# The electron affinity, minimum direct gap and ionisation energy of films with (11-20) faces

Each of the 11 films with (11-20) faces in the table has its electron affinity, minimum direct gap and ionisation energy from a calculation with RPBE, run in GPAW. Before these calculations, all structures were relaxed with a different method, PBEsol.

| crystal | crystal structure | film | electron affinity (eV) | minimum direct gap (eV) | ionisation energy (eV) |
|---|---|---|---|---|---|
| B2SbAs(11-20) | R3m | 7.1 Å | 4.29 | 0.865 | 4.716 |
| CdSe(11-20) | wurtzite | 10.8 Å | 4.11 | 1.559 | 5.670 |
| Mg2AsCl(11-20) | R3m | 6.5 Å | 3.84 | 0.712 | 4.550 |
| MgZnSe2(11-20) | R3m | 8.2 Å | 3.45 | 2.440 | 5.895 |
| AlAs(11-20) | wurtzite | 6.0 Å | 4.22 | 1.388 | 5.242 |
| ScInN2(11-20) | – | 7 Å, Sc at the surface | 3.07 | 1.552 | 4.501 |
| In2SbP(11-20) | R3m | 4.4 Å | 3.22 | 1.786 | 4.843 |
| GaAlP2(11-20) | R3m | 3.9 Å | 3.65 | 2.249 | 5.762 |
| Al5Ga3B2N10(11-20) | – | 8 Å, B at the surface | 2.89 | 2.273 | 5.165 |
| Cu2AsBr(11-20) | P3m1 | 7.1 Å | 3.63 | 0.533 | 3.893 |
| TiSiC2(11-20) | P3m1 | 8.1 Å | 3.18 | 1.056 | 4.184 |

In general, the minimum direct gap is larger where the ionisation energy is higher, though not in every case. The tendency does not hold for B2SbAs(11-20) and ScInN2(11-20). The ionisation energy of B2SbAs(11-20) is higher (4.716 eV against 4.501 eV), but its minimum direct gap is smaller (0.865 eV against 1.552 eV).

Another exception: CdSe(11-20) has a higher ionisation energy than Al5Ga3B2N10(11-20) (5.670 eV against 5.165 eV), yet its minimum direct gap is smaller, 1.559 eV compared with 2.273 eV. The minimum direct gap ranges from 0.533 eV for Cu2AsBr(11-20) to 2.440 eV for MgZnSe2(11-20).